The values of surface energy and mean nearest-neighbour distance in the table come from PET-OMat-S calculations in UPET 0.3.1 on 9 films that contain phosphorus.

```
crystal          crystal structure    film  surface energy (J/m²)  mean nearest-neighbour distance (Å)
Cr2AsP(100)                 Pmn2_1   4.7 Å                   1.64                                 2.23
AlGaInP3(010)                 Imm2   9.9 Å                   0.73                                 2.41
Au2PbP2(110)                  Cmcm   9.5 Å                   0.27                                 2.42
Ta2AsP(010)                   Imm2  10.1 Å                   2.46                                 2.54
MnCoP(010)                    Pnma   3.4 Å                   2.05                                 2.29
Al3In2AsP4(100)               Imm2   6.0 Å                   0.75                                 2.41
LiMnPO4(100)                   I-4   7.2 Å                   0.61                                 1.67
Ga3AsP2(100)                Cmc2_1   5.8 Å                   0.66                                 2.37
CoAsP(100)                    P2_1  10.4 Å                   0.85                                 2.25
```

We find no clear link between the surface energy and the mean nearest-neighbour distance in this set. The surface energy reaches its maximum for Ta2AsP(010) (2.46 J/m²) and its minimum for Au2PbP2(110) (0.27 J/m²).